The table below lists the gap between filled and empty levels and maximum atomic spin moment of 11 point defects in crystals that contain zirconium, all calculated with LAK in VASP. Each structure had first been relaxed with PBEsol, a separate method from that used for the calculations themselves.

\begin{tabular}{lrrrr}
\hline
crystal & crystal structure & defect & gap between filled and empty levels (eV) & max. spin moment of an atom (μB) \\
\hline
ZrO2 & P2\_1/c & Zr vacancy, cell of 23 atoms & 0.00 & 0.7 \\
ZrGeO4 & I4\_1/a & Ga-doped, cell of 24 atoms & 0.00 & 0.1 \\
ZrHfO4 & C2/m & Hf vacancy, cell of 35 atoms & 0.00 & 0.7 \\
BaSrZrTiO6 & F-43m & 16.7\% N & 0.06 & 0.6 \\
Zr3TiO8 & I-42m & H interstitial, cell of 25 atoms & 0.17 & 0.6 \\
ZrSn3S8 & R-3m & P-doped, cell of 24 atoms & 0.19 & 0.3 \\
ZrHf3O8 & Amm2 & La-doped, cell of 24 atoms & 0.22 & 0.5 \\
ZrHfGe2O8 & I-4m2 & Sb-doped, cell of 36 atoms & 0.38 & 0.2 \\
Zr3HfO8 & I-42m & Nb-doped, cell of 24 atoms & 0.49 & 0.9 \\
ZrTiO4 & I-4m2 & Bi-doped, −1\% biaxial strain in the (001) plane, cell of 30 atoms & 0.54 & 0.2 \\
ZrHfTiGeO8 & Pm & 12.5\% N & 1.43 & 0.6 \\
\hline
\end{tabular}

Plotting the gap between filled and empty levels against the maximum atomic spin moment for these crystals would give a scatter with no clear trend.